**Calculated density and effective hole mass for crystals of two elements**

The table below lists the density and effective hole mass of 6 crystals of two elements. All values were calculated with rSCAN in VASP.

| crystal | structure | density (g/cm³) | hole mass (mₑ) |
|---|---|---|---|
| OsAs2 | Pnnm | 11.021 | 1.1 |
| Si3Ge7 | R3m | 4.467 | 0.1 |
| GeO2 | R32 | 3.072 | 2.1 |
| Au2S | Pn-3m | 9.632 | 0.5 |
| RuAs2 | Pnnm | 8.238 | 0.3 |
| InP | zinc blende | 4.718 | 0.2 |

The highest density in the table belongs to OsAs2 (11.021 g/cm³). The lowest density belongs to GeO2 (3.072 g/cm³). Sorting the table by the effective hole mass leaves the density without any clear pattern.